# Crystals of two elements: maximum zone-centre phonon frequency without LO shift and mean nearest-neighbour distance

In this section we turn to 11 crystals of two elements, whose maximum zone-centre phonon frequency without LO shift and mean nearest-neighbour distance were calculated with r2SCAN+rVV10 using VASP and are set out in the table below.

```
crystal	max. phonon at Γ, no LO shift (cm⁻¹)	mean nearest-neighbour distance (Å)
ZnAu (CsCl type)	146	2.718
Bi2Se3 (R-3m)	183	2.900
ScBi (rock salt)	194	2.999
YPt3 (Cu3Au type)	202	2.890
PdP2 (I4/mmm)	220	2.460
MgPd (CsCl type)	249	2.723
CoSi2 (fluorite)	355	2.298
HfC (rock salt)	427	2.314
Se2C (rutile)	1305	1.694
CS2 (rutile)	1535	1.548
CO (P2_13)	2184	1.135
```

The mean nearest-neighbour distances range from 1.135 Å for CO up to 2.999 Å for ScBi. A tendency can be seen between the two properties, in that a higher maximum zone-centre phonon frequency without LO shift usually comes with a smaller mean nearest-neighbour distance. The tendency does not hold everywhere. Compared with ZnAu, ScBi has the higher maximum zone-centre phonon frequency without LO shift (194 cm⁻¹ against 146 cm⁻¹) but a mean nearest-neighbour distance that is larger, 2.999 Å against 2.718 Å.